## Crystals of two elements: Fermi velocities

The table lists the Fermi velocities of 10 crystals of two elements, calculated with PBE in Quantum ESPRESSO 7.5. We take the mean atomic mass from the formula. It is not a calculation result.

```
crystal,mean Fermi velocity (×10⁵ m/s),mean atomic mass (u)
LiAg2 (P-3m1),10.932,74
PdSe (zinc blende),6.026,93
NbAs (wurtzite),1.821,84
TiW (R-3m),3.717,116
SrAu2 (P6/mmm),8.120,161
NiSn (CsCl type),5.913,89
Cu3Rh (R-3m),4.093,73
TaV (P2_1/m),3.137,116
In2Cu (antifluorite),12.447,98
AsTe (P6_3/mmc),5.498,101
```

Across the table, the Fermi velocity and the mean atomic mass vary without a clear connection. In2Cu tops the table in Fermi velocity with 12.447 ×10⁵ m/s. NbAs sits at the bottom with 1.821 ×10⁵ m/s.